# Comparing change in volume per atom and distance to the site's neighbours across point defects in crystals that contain indium

The table below lists the change in volume per atom and distance to the site's neighbours of 11 point defects in crystals that contain indium, and every value in it was calculated with PBE in GPAW.

```
crystal      crystal structure                                           defect  change in volume (%)  mean distance to neighbours (Å)
In3AsP2                   P3m1                                           25% Se                 5.178                             2.76
In2S3                     R-3c                       Pb-doped, cell of 30 atoms                 1.877                             2.82
GaIn2Sb3                    Pm                                         12.5% Pb                 1.756                             2.97
In4AsP3                    R3m                       Sb-doped, cell of 32 atoms                 1.499                             2.76
GaInAs2                  P-4m2  25% Ge, +1.5% biaxial strain in the (001) plane                 0.976                             2.57
AlIn2As3                 I-4m2                       Si-doped, cell of 30 atoms                 0.563                             2.47
InBP2                    P-4m2                       Sn-doped, cell of 32 atoms                 0.100                             2.52
Ga2In2SbAs3                 Pm                       Cd-doped, cell of 32 atoms                -0.406                             2.69
GaInSb2                   P3m1                                         5.56% Si                -1.562                             2.54
In5As2P3                  Imm2                                           10% Zn                -2.609                             2.46
InH2F                   P4/mmm                       Ga-doped, cell of 32 atoms                -2.851                             1.77
```

There is a clear trend between the change in volume per atom and the distance to the site's neighbours. On the whole, the crystals with a larger change in volume per atom also show a larger distance to the site's neighbours. The comparison of In3AsP2 with 25% Se with GaIn2Sb3 with 12.5% Pb goes against the trend. Although In3AsP2 with 25% Se has the larger change in volume per atom of the two, 5.178 % rather than 1.756 %, its distance to the site's neighbours is smaller: 2.76 Å against 2.97 Å. The tendency also fails for Si-doped AlIn2As3 compared with Cd-doped Ga2In2SbAs3. Here Si-doped AlIn2As3 is the crystal with the larger change in volume per atom (0.563 % versus -0.406 %), and still its distance to the site's neighbours is smaller, since it comes to 2.47 Å, whereas Cd-doped Ga2In2SbAs3 has 2.69 Å. If we sort the table by distance to the site's neighbours, GaIn2Sb3 with 12.5% Pb comes out on top with 2.97 Å, and Ga-doped InH2F sits at the bottom with 1.77 Å.